**Films that contain strontium: surface energy, minimum direct gap and mean nearest-neighbour distance**

The table below lists the surface energy, minimum direct gap and mean nearest-neighbour distance of 17 films that contain strontium. I calculated all values with PBEsol in VASP.

| crystal | crystal structure | film | surface energy (J/m²) | minimum direct gap (eV) | mean nearest-neighbour distance (Å) |
|---|---|---|---|---|---|
| SrHfSb2(11-20) | R-3m | 4.2 Å | 0.69 | 0.9 | 2.912 |
| Sr2SO(11-20) | R-3m | 7.8 Å | 0.70 | 2.3 | 2.481 |
| SrS(001) | rock salt | 14.9 Å | 0.44 | 2.3 | 2.960 |
| SrLaGaO4(100) | I4mm | 9.6 Å | 1.14 | 2.6 | 2.094 |
| Sr2ZrTiO6(100) | I4/m | 5.6 Å | 1.00 | 3.6 | 2.007 |
| SrCaTi2O6(100) | I-42m | 10.8 Å | 1.01 | 2.6 | 1.977 |
| SrBi2O6(11-20) | P-31m | 5.6 Å | 0.93 | 0.9 | 2.085 |
| Sr2CN2Cl2(010) | C2/m | 10.6 Å | 0.45 | 3.3 | 2.080 |
| SrF2(010) | Pnma | 7.5 Å | 0.58 | 6.2 | 2.385 |
| SrZn2SbAs(11-20) | P3m1 | 6.5 Å | 0.56 | 0.6 | 2.637 |
| Sr3P4(010) | Fdd2 | 12.9 Å | 0.60 | 0.9 | 2.570 |
| SrCaO2(11-20) | P-6m2 | 8.5 Å | 1.17 | 1.1 | 2.310 |
| Sr2TiO4(001) | I4/mmm | 12.5 Å | 0.72 | 2.1 | 2.121 |
| KSr2AsI2(11-20) | P-6m2 | 6.7 Å | 0.44 | 0.3 | 3.168 |
| BaSrO2(110) | P4/mmm | 8.0 Å | 0.41 | 1.9 | 2.570 |
| SrIn2P2(11-20) | P6_3/mmc | 4.1 Å | 0.66 | 0.6 | 2.572 |
| SrZn2Sb2(10-11) | P-3m1 | 6.9 Å | 0.61 | 0.5 | 2.729 |

The largest minimum direct gap in the table belongs to SrF2(010), at 6.2 eV, and the smallest to KSr2AsI2(11-20), at 0.3 eV. The minimum direct gap and the mean nearest-neighbour distance largely move against each other: the larger the one, the smaller the other, as a rule.

The rule does not hold for SrS(001) compared with SrBi2O6(11-20). Its minimum direct gap is larger (2.3 eV versus 0.9 eV), but its mean nearest-neighbour distance is larger (2.960 Å versus 2.085 Å). A second exception involves SrF2(010) and SrCaTi2O6(100): SrF2(010) has the larger minimum direct gap (6.2 eV against 2.6 eV), yet its mean nearest-neighbour distance of 2.385 Å is larger than the 1.977 Å of SrCaTi2O6(100). On average, the minimum direct gap is 0.7 eV for the 3 crystals that contain antimony and 2.2 eV for the rest.